**Minimum optical phonon frequency, maximum zone-centre phonon frequency without LO shift and mean nearest-neighbour distance computed for crystals of three elements**

For 14 crystals of three elements, the minimum optical phonon frequency, maximum zone-centre phonon frequency without LO shift and mean nearest-neighbour distance were calculated at the rigid-ion Morse level using LAMMPS. The results are collected in the following table. The mean atomic mass is not a result of the calculations. It follows directly from the chemical formula.

```
crystal  structure  min. optical phonon at Γ (cm⁻¹)  mean atomic mass (u)  max. phonon at Γ, no LO shift (cm⁻¹)  mean nearest-neighbour distance (Å)
SrCaO2       P-6m2                              149                    40                                579.24                                2.468
SrMgO2      P4/mmm                             −224                    36                                585.35                                2.409
Ca4ZnO5       I4/m                             −147                    31                                563.37                                2.244
MgNiO2        C2/m                              154                    29                                705.91                                2.103
ZrZnO3         R-3                              129                    41                                786.81                                2.066
MgSnO3         R3c                              186                    38                                795.14                                2.028
MgCo7O8       P3m1                               44                    35                                656.01                                1.981
MgZnO2         R3m                              112                    30                                647.47                                1.968
Zr3GeO8      P-43m                              −62                    40                                900.88                                1.966
ZrTiO4        C2/m                              114                    34                                987.05                                1.956
Li6MgO4     P6_3mc                              −95                    12                                774.36                                1.933
SiSn3O8       Cmmm                              158                    43                                907.62                                1.926
MgTiO3        C2/c                              116                    24                                843.00                                1.832
ZrSiO4    I4_1/amd                              182                    31                               1050.33                                1.682
```

In general, the larger the mean nearest-neighbour distance, the lower the maximum zone-centre phonon frequency without LO shift, although the trend is not strict. Compare ZrZnO3 and MgZnO2: the mean nearest-neighbour distance is 2.066 Å for ZrZnO3 and 1.968 Å for MgZnO2, so ZrZnO3 has the larger mean nearest-neighbour distance. Its maximum zone-centre phonon frequency without LO shift, however, is higher: 786.81 cm⁻¹ against 647.47 cm⁻¹. The tendency fails for ZrTiO4 and MgTiO3 too. Although the mean nearest-neighbour distance of ZrTiO4, 1.956 Å, is larger than that of MgTiO3, 1.832 Å, the maximum zone-centre phonon frequency without LO shift of ZrTiO4, 987.05 cm⁻¹, is higher than that of MgTiO3, 843.00 cm⁻¹.

A phonon frequency reported as negative in the table is an imaginary frequency. We conclude that the structure cannot be stable in the form considered.